Minimum direct gap, effective hole mass and mean nearest-neighbour distance across a set of crystals that contain aluminium

Below are the minimum direct gap, effective hole mass and mean nearest-neighbour distance of 10 crystals that contain aluminium. All values come from calculations with PBEsol in VASP.

```
crystal,minimum direct gap (eV),hole mass (mₑ),mean nearest-neighbour distance (Å)
LuAl2GaO6 (Cm),3.2,2.286,1.832
LuHfAlO5 (Amm2),3.5,1.747,1.979
Al4InN5 (Immm),3.2,1.570,2.024
ZnAlNO (Pmc2_1),2.3,0.960,1.867
YAlIn2N4 (P3m1),0.8,0.664,2.070
Al5AsP4 (R3m),2.2,0.360,2.376
Al4As3P (R3m),2.0,0.264,2.423
Al2GaIn2P5 (Cm),1.6,0.246,2.397
Al3Ga5As4P4 (Cm),1.4,0.188,2.383
Al3InSb4 (R3m),0.8,0.138,2.684
```

The mean nearest-neighbour distance and the effective hole mass tend to move in opposite directions: crystals with a larger mean nearest-neighbour distance mostly show a smaller effective hole mass. With a mean nearest-neighbour distance of 2.423 Å, Al4As3P exceeds Al3Ga5As4P4 (2.383 Å) in this respect, yet the effective hole mass of Al4As3P, 0.264 mₑ, is larger than that of Al3Ga5As4P4, 0.188 mₑ. Of all entries, Al3InSb4 shows the largest mean nearest-neighbour distance and LuAl2GaO6 the smallest, with 2.684 Å and 1.832 Å respectively.